Table of transverse speed of sound and minimum optical phonon frequency for crystals that contain aluminium

Calculations with PBEsol in VASP gave transverse speed of sound and minimum optical phonon frequency for 16 crystals that contain aluminium, as tabulated below.

| crystal | transverse speed of sound (km/s) | min. optical phonon at Γ (cm⁻¹) |
|---|---|---|
| Al3GaSb2As2 (Pm) | 2.784 | 47.58 |
| ZrTaAl2 (P4/mmm) | 2.895 | 103.27 |
| SrAl2 (cubic Laves) | 3.419 | 131.32 |
| InAlSb2 (P-4m2) | 2.208 | 47.41 |
| Al3InP4 (R3m) | 3.679 | 54.84 |
| NbAl (Cmmm) | 3.507 | 171.06 |
| Ti2NbAl5 (P4/mmm) | 4.391 | 132.50 |
| Al4CoPtRu2 (P4/mmm) | 3.495 | 84.98 |
| AlGaO3 (R3c) | 4.830 | 189.15 |
| Hf2Al3Pd (R-3m) | 3.075 | 106.10 |
| AlBAsN (Pmc2_1) | 3.988 | 93.44 |
| Al8SbAs7 (Pm) | 3.101 | 52.32 |
| AlCuIr (Pmmm) | 2.516 | 88.50 |
| AlCuTe2 (Pmn2_1) | 2.091 | 42.62 |
| TiAlCo (I4mm) | 3.670 | 192.41 |
| AlGa4As2P3 (R3m) | 3.328 | 46.63 |

In most pairs of crystals, the one with the higher minimum optical phonon frequency also has the higher transverse speed of sound. Hf2Al3Pd and Al3InP4 do not fit this pattern. Minimum optical phonon frequency is higher for Hf2Al3Pd (106.10 cm⁻¹ against 54.84 cm⁻¹), while its transverse speed of sound is lower (3.075 km/s against 3.679 km/s). The 3 entries that contain antimony have an average transverse speed of sound of 2.698 km/s, compared with 3.453 km/s for all other entries. Of all entries, AlGaO3 shows the highest transverse speed of sound and AlCuTe2 the lowest: 4.830 km/s against 2.091 km/s.